Below are the net spin moment per atom, density of states near the Fermi level and Fermi velocity of 12 crystals that contain iridium. These were computed, not measured. We used PBE as run in FLEUR.

```
crystal    structure  net moment per atom (μB)  DOS within 0.2 eV of the Fermi level (states/eV per atom)  mean Fermi velocity (×10⁵ m/s)
NiIr2      CdI2 type                      0.04                                                        1.4                             3.8
Al2CoIr       P4/mmm                      0.06                                                        0.3                             4.4
AgIr            R-3m                      0.20                                                        1.2                             3.4
AlCoCuIr       F-43m                      0.27                                                        1.1                             2.6
CrIr3     Cu3Au type                      0.29                                                        0.7                             5.5
AlCoAgIr       F-43m                      0.32                                                        1.1                             2.6
IrRu       CsCl type                      0.58                                                        1.8                             3.4
AlCo2Ir       P4/mmm                      0.66                                                        0.9                             2.8
Co2Ir         I4/mmm                      1.10                                                        1.4                             3.0
FeNi2Ir        P-3m1                      1.15                                                        1.3                             2.5
FeNiPdIr        Pmmm                      1.17                                                        0.9                             3.2
Co3Ir           R-3m                      1.39                                                        1.3                             2.9
```

IrRu had the highest density of states near the Fermi level in the table, 1.8 states/eV per atom. Al2CoIr had the lowest, 0.3 states/eV per atom. In these crystals, the density of states near the Fermi level did not follow the Fermi velocity in any clear way. The mean density of states near the Fermi level was 0.9 states/eV per atom for the 4 crystals that contain aluminium. It was 1.2 states/eV per atom for all other crystals.